Calculated formation energy and longitudinal speed of sound for crystals that contain niobium

This entry lists 10 crystals that contain niobium together with their formation energy and longitudinal speed of sound, which I obtained from PET-OMAD-S calculations in UPET. Mean atomic masses follow from the formulas and are given here only for comparison.

| crystal | structure | formation energy (eV/atom) | mean atomic mass (u) | longitudinal speed of sound (km/s) |
|---|---|---|---|---|
| Hf3NbN4 | R-3m | -1.75 | 85.55 | 5.996 |
| TaNbN2 | P-6 | -1.31 | 75.47 | 6.709 |
| TaNbP2 | Pmm2 | -1.07 | 83.95 | 6.031 |
| NbP | NiAs type | -1.04 | 61.94 | 6.933 |
| Ti2Nb2PdSi3 | Pmmm | -0.57 | 59.03 | 6.079 |
| NbMoSi | Fmmm | -0.49 | 72.31 | 6.369 |
| Nb3Ir | Pm-3n | -0.41 | 117.73 | 5.227 |
| Nb3C2 | P4/mbm | -0.30 | 60.55 | 7.176 |
| TaNbTe8 | P422 | -0.30 | 129.47 | 3.045 |
| TaNbBiAs | Imm2 | -0.12 | 139.44 | 4.401 |

Where the mean atomic mass is higher, the longitudinal speed of sound tends to be lower, with some exceptions. Compare TaNbN2 with Ti2Nb2PdSi3: the first has the higher mean atomic mass (75.47 u against 59.03 u) and still the higher longitudinal speed of sound (6.709 km/s against 6.079 km/s).